**Results for transverse speed of sound and Young's modulus of crystals of space group P6_3/mmc that contain nitrogen**

Below, 9 crystals of space group P6_3/mmc that contain nitrogen are listed together with their transverse speed of sound and Young's modulus, which were obtained from PET-OMAD-S calculations in UPET.

```json
[
  {"crystal": "WN2", "transverse speed of sound (km/s)": 4.2, "Young's modulus (GPa)": 540.05},
  {"crystal": "MoN2", "transverse speed of sound (km/s)": 5.0, "Young's modulus (GPa)": 467.46},
  {"crystal": "Hf4AlN3", "transverse speed of sound (km/s)": 3.1, "Young's modulus (GPa)": 283.77},
  {"crystal": "AlW2N", "transverse speed of sound (km/s)": 2.7, "Young's modulus (GPa)": 252.81},
  {"crystal": "Hf2SN2", "transverse speed of sound (km/s)": 2.8, "Young's modulus (GPa)": 199.06},
  {"crystal": "Li3N", "transverse speed of sound (km/s)": 5.5, "Young's modulus (GPa)": 123.73},
  {"crystal": "VZn3N3", "transverse speed of sound (km/s)": 2.7, "Young's modulus (GPa)": 115.24},
  {"crystal": "AlSn2N", "transverse speed of sound (km/s)": 1.9, "Young's modulus (GPa)": 63.38},
  {"crystal": "GaSn2N", "transverse speed of sound (km/s)": 1.7, "Young's modulus (GPa)": 55.27}
]
```

A tendency is seen for the Young's modulus to rise with the transverse speed of sound: a higher transverse speed of sound mostly goes with a higher Young's modulus. This tendency is not followed by Li3N and Hf4AlN3. Although Li3N has the higher transverse speed of sound (5.5 km/s, compared with 3.1 km/s for Hf4AlN3), its Young's modulus of 123.73 GPa is lower than the 283.77 GPa of Hf4AlN3. Of all entries, WN2 has the highest Young's modulus, at 540.05 GPa, while GaSn2N has the lowest, at 55.27 GPa.